## A table of densities of states near the Fermi level for crystals of space group P4mm that contain tungsten

For 10 crystals of space group P4mm that contain tungsten, the table gives the densities of states near the Fermi level. These are calculated values, obtained with PBEsol in FLEUR. All calculations start from structures relaxed with r2SCAN. Unlike the other columns, the mean atomic mass is taken from the formula rather than calculated.

```
crystal    mean atomic mass (u)  DOS within 0.2 eV of the Fermi level (states/eV per atom)
TiIrRuW                  131.25                                                       0.96
AlRhRuW                  103.70                                                       0.61
TiAgRuW                  110.16                                                       0.56
WMoSi3Ge                  72.78                                                       0.12
TiCuRuW                   99.08                                                       0.47
TaCo3Ru3W                105.60                                                       0.90
Ta2NbRu4W                130.37                                                       0.92
Ta3W3N4                  115.04                                                       0.28
Ti2W2SiGe                 94.02                                                       0.69
TaNbRu3W                 126.82                                                       0.86
```

- As a rule, the mean atomic mass is higher where the density of states near the Fermi level is higher, with some exceptions.
- The trend does not hold for Ti2W2SiGe and Ta3W3N4. With 0.69 states/eV per atom against 0.28 states/eV per atom, Ti2W2SiGe has the higher density of states near the Fermi level, and still its mean atomic mass, at 94.02 u, is lower than that of Ta3W3N4, at 115.04 u.
- Of all the crystals listed, TiIrRuW has the highest density of states near the Fermi level (0.96 states/eV per atom) and WMoSi3Ge the lowest (0.12 states/eV per atom).
- The mean density of states near the Fermi level is 0.75 states/eV per atom for the 7 crystals that contain ruthenium and 0.36 states/eV per atom for all others.